### Calculated band gap, effective hole mass and effective electron mass of crystals of space group P3m1

For 18 crystals of space group P3m1, the band gap, effective hole mass and effective electron mass were calculated with PBE+D3(BJ) using GPAW 26.7.0, and the results are collected in the table below. Structural relaxation was carried out separately, using PBEsol, before the properties were calculated. The mean atomic mass is derived from the formula alone and is included for reference. Whether each of these crystals can be made is not something this type of calculation can establish, and some exist only on paper.

\begin{tabular}{lrrrr}
\hline
crystal & band gap (eV) & hole mass (mₑ) & mean atomic mass (u) & electron mass (mₑ) \\
\hline
MgZnAsF & 0.5 & 0.64 & 46 & 0.2 \\
Mg6Cd2Se3S5 & 1.4 & 0.45 & 48 & 0.2 \\
MgZn2CdS4 & 1.7 & 0.54 & 49 & 0.2 \\
AlGaInP3 & 1.2 & 0.25 & 51 & 0.1 \\
Zn6BeHgS8 & 1.3 & 0.76 & 54 & 0.2 \\
MgZn6HgS8 & 1.2 & 0.54 & 55 & 0.2 \\
Zn6CdHgS8 & 0.9 & 0.48 & 60 & 0.2 \\
Zn3Se2S & 1.4 & 0.28 & 64 & 0.1 \\
MgZn2CdSe4 & 1.0 & 0.34 & 73 & 0.1 \\
Be2Cd2TeSe3 & 1.2 & 0.32 & 76 & 0.1 \\
Mg2Cd2TeSe3 & 1.0 & 0.39 & 80 & 0.1 \\
Zn2TeSe & 0.6 & 0.23 & 84 & 0.1 \\
Al4GaInSb6 & 0.3 & 0.15 & 85 & 0.1 \\
ZnCd3Se4 & 0.7 & 0.20 & 90 & 0.1 \\
Zn2Cd2TeSe3 & 0.6 & 0.22 & 90 & 0.1 \\
Zn3CdTe3Se & 0.3 & 0.22 & 96 & 0.1 \\
Mg2HgTe3 & 0.7 & 0.18 & 105 & 0.1 \\
MgZnHgTe3 & 0.6 & 0.14 & 112 & 0.1 \\
\hline
\end{tabular}

The largest effective hole mass in the table belongs to Zn6BeHgS8, at 0.76 mₑ, and the smallest to MgZnHgTe3, at 0.14 mₑ. The mean atomic mass and the effective hole mass broadly move in opposite directions: crystals with a higher mean atomic mass mostly show a smaller effective hole mass. Mg2Cd2TeSe3 and AlGaInP3 go against this tendency. Mg2Cd2TeSe3 has the higher mean atomic mass (80 u against 51 u), yet its effective hole mass is larger (0.39 mₑ against 0.25 mₑ).